Computed defect formation energy, outward shift of the neighbours and maximum shift of a host atom across point defects in crystals that contain sulfur

The table lists the defect formation energy, outward shift of the neighbours and maximum shift of a host atom of 19 point defects in crystals that contain sulfur, calculated with PET-OMAD-S+D3(BJ) in UPET.

\begin{tabular}{lrrrrr}
\hline
crystal & crystal structure & defect & defect formation energy (eV) & mean outward shift of neighbours (Å) & max. shift of a host atom (Å) \\
\hline
Ga4Te3S & P3m1 & S-on-Te antisite (site 3 of 3), −2\% biaxial strain in the (0001) plane, cell of 32 atoms & -0.847 & -0.11 & 0.11 \\
W3MoSe2S6 & Cm & S-on-Se antisite (next to 3 W), cell of 36 atoms & -0.676 & -0.01 & 0.03 \\
Zn3SeS2 & Cm & S-on-Se antisite, +1.2\% biaxial strain in the (11-20) plane, cell of 24 atoms & -0.434 & -0.08 & 0.10 \\
Sb4Te3S3 & R3m & S-on-Te antisite (site 2 of 3), cell of 30 atoms & -0.301 & -0.08 & 0.08 \\
WMo3S8 & P-6m2 & W-on-Mo antisite (site 2 of 2), cell of 48 atoms & 0.166 & 0.00 & 0.00 \\
Zn4TeSe2S & Pm & Te-on-Se antisite (site 1 of 2), cell of 32 atoms & 0.635 & 0.13 & 0.15 \\
ZrPtSn2Se4S4 & – & Sn-on-Se antisite (next to 1 Pt and 2 Sn), sheet, cell of 36 atoms & 1.083 & 0.05 & 0.46 \\
GeSnSeS3 & C2/m & S-on-Ge antisite, cell of 24 atoms & 1.474 & 0.00 & 0.04 \\
GaInS2 & P-3m1 & S-on-Ga antisite, +0.75\% biaxial strain in the (0001) plane, cell of 32 atoms & 1.811 & 0.14 & 0.61 \\
In4Se3S & P3m1 & Se vacancy (site 2 of 3), cell of 31 atoms & 2.259 & -0.33 & 0.34 \\
Zn3Te2S & P3m1 & Te vacancy (site 3 of 4), cell of 35 atoms & 2.661 & -0.51 & 0.76 \\
AlGa2InS6 & R3 & S vacancy (site 2 of 2), cell of 29 atoms & 2.663 & -0.09 & 1.08 \\
W2Mo2Se5S3 & Pm & Se vacancy (site 2 of 5), cell of 23 atoms & 3.134 & -0.03 & 0.05 \\
Zn2SeS & P3m1 & Zn vacancy (next to 1 S and 3 Se), cell of 35 atoms & 3.209 & -0.21 & 0.24 \\
W4Se7S & P3m1 & S-on-W antisite (site 2 of 4), cell of 36 atoms & 4.327 & 0.05 & 0.09 \\
Mo2TeSe2S & P3m1 & Te-on-Mo antisite (next to 3 S and 3 Se), cell of 24 atoms & 4.972 & 0.16 & 0.18 \\
WSeS & – & W vacancy, sheet, cell of 35 atoms & 4.983 & -0.05 & 0.07 \\
AlInS3 & R3c & Al vacancy, cell of 29 atoms & 5.748 & 0.00 & 0.35 \\
WMoS4 & P-3m1 & W vacancy, cell of 47 atoms & 6.215 & -0.04 & 0.07 \\
\hline
\end{tabular}

We find no clear link between the maximum shift of a host atom and the outward shift of the neighbours in this set. The largest outward shift of the neighbours in the table belongs to the Te-on-Mo antisite in Mo2TeSe2S, at 0.16 Å, and the smallest outward shift of the neighbours to the Te vacancy in Zn3Te2S, at -0.51 Å. Averaged over the 4 crystals that contain zinc, the outward shift of the neighbours is -0.17 Å, against -0.02 Å for the rest. We consider neutral defects only. Their energies are computed for atoms exchanged with the pure elements.